For 13 point defects in crystals that contain gallium, the distance to the site's neighbours and change in volume per atom were calculated with SevenNet-0, using SevenNet 0.13.0. The results are given in the following table.

| crystal | crystal structure | defect | mean distance to neighbours (Å) | change in volume (%) |
|---|---|---|---|---|
| Ti2GaN | P6_3/mmc | Si-doped, cell of 32 atoms | 2.893 | -0.582 |
| AlGaAsP | P3m1 | Si-doped, cell of 32 atoms | 2.391 | -0.440 |
| GaIn5As5P | P3m1 | S-doped, cell of 36 atoms | 2.650 | -0.209 |
| Ga3In2N5 | R3m | 25% Sn | 2.170 | 0.101 |
| Al2GaInSb4 | P-4m2 | Ge-doped, cell of 32 atoms | 2.762 | 0.380 |
| AlGa5N6 | P31m | 5.56% C | 1.958 | 0.588 |
| Al2GaN3 | P3m1 | 4.17% C | 1.933 | 0.630 |
| Ga5As3P2 | R3m | Sb-doped, cell of 40 atoms | 2.604 | 1.026 |
| ScGa2InO6 | R3 | 12.5% Zn | 2.154 | 1.166 |
| GaAl3N4 | Pmc2_1 | Zn-doped, cell of 32 atoms | 2.027 | 1.333 |
| AlGa2In2P5 | R3m | Pb-doped, cell of 30 atoms | 2.650 | 1.504 |
| Ga3SbAs2 | P3m1 | 3.7% Pb | 2.810 | 1.942 |
| GaP | zinc blende | 6.25% Na | 2.661 | 2.334 |

Of the crystals in the table, GaP with 6.25% Na had the largest change in volume per atom, at 2.334 %, and Si-doped Ti2GaN the smallest, at -0.582 %. For these crystals, the distance to the site's neighbours was not a useful guide to the change in volume per atom, as the two showed no clear relation.